## Survey of band gaps across crystals of space group Pbcn

The table below lists the band gaps of 10 crystals of space group Pbcn, calculated with LDA in CP2K 2026.2. The mean atomic mass requires no calculation of the kind reported here, since it is fixed by the chemical formula.

\begin{tabular}{lrr}
\hline
crystal & mean atomic mass (u) & band gap (eV) \\
\hline
Mo2C & 67.97 & 0.000 \\
In2O3 & 55.53 & 0.912 \\
SnO2 & 50.24 & 1.423 \\
Ga2O3 & 37.49 & 2.492 \\
TiO2 & 26.62 & 2.595 \\
Sc2O3 & 27.58 & 3.559 \\
La2O3 & 65.16 & 3.771 \\
Y2O3 & 45.16 & 4.230 \\
MgSiO3 & 20.08 & 4.746 \\
Al2O3 & 20.39 & 5.839 \\
\hline
\end{tabular}

The data suggest an inverse tendency: where the mean atomic mass is higher, the band gap is usually smaller. One departure from the trend concerns La2O3 and Ga2O3. With 65.16 u against 37.49 u, La2O3 has the higher mean atomic mass, but its band gap (3.771 eV) is larger than that of Ga2O3 (2.492 eV). Another departure is seen for Y2O3 relative to TiO2, where a higher mean atomic mass of 45.16 u, against 26.62 u, is accompanied by a band gap that is larger (4.230 eV as opposed to 2.595 eV for TiO2). Of all entries, Al2O3 has the largest band gap and Mo2C the smallest band gap, at 5.839 eV and 0.000 eV respectively.